# Results for crystals that contain phosphorus: net spin moment per atom, formation energy and degree of spin polarisation near the Fermi level

For 9 crystals that contain phosphorus, we calculated net spin moment per atom, formation energy and degree of spin polarisation near the Fermi level with PBE as implemented in VASP, and the results are collected below.

\begin{tabular}{lrrrr}
\hline
crystal & structure & net moment per atom (μB) & formation energy (eV/atom) & degree of spin polarisation (\%) \\
\hline
Mn3Pd3AsP2 & P-62m & 1.239 & -0.3255 & 3.51 \\
Mn3Ru3AsP2 & P-62m & 1.254 & -0.3666 & 8.09 \\
Mn3Cu3AsP2 & P-62m & 1.014 & -0.0742 & 18.45 \\
Mn4AsP3 & P-6m2 & 1.071 & -0.4239 & 26.19 \\
Mn3Ni3AsP2 & P-62m & 0.864 & -0.4354 & 28.98 \\
Mn3Co3AsP2 & P-62m & 1.025 & -0.4870 & 48.31 \\
Mn3Co3SbAsP & P-6 & 1.064 & -0.2728 & 59.00 \\
Mn3CoNi2P3 & Amm2 & 0.852 & -0.5965 & 59.59 \\
Fe3CoNi2P3 & Amm2 & 0.517 & -0.5016 & 76.12 \\
\hline
\end{tabular}

Looking at the degree of spin polarisation near the Fermi level, Fe3CoNi2P3 sits at the top with 76.12 %, while Mn3Pd3AsP2 is at the bottom with 3.51 %. For most of these crystals, a larger net spin moment per atom goes along with a lower degree of spin polarisation near the Fermi level. The tendency does not hold for Mn3Co3SbAsP and Mn3Cu3AsP2. The net spin moment per atom is 1.064 μB for Mn3Co3SbAsP and 1.014 μB for Mn3Cu3AsP2, while the degree of spin polarisation near the Fermi level is 59.00 % and 18.45 % respectively, so the degree of spin polarisation near the Fermi level of Mn3Co3SbAsP is higher.

These calculations say nothing about whether every crystal here can actually be made. Some are known only on paper.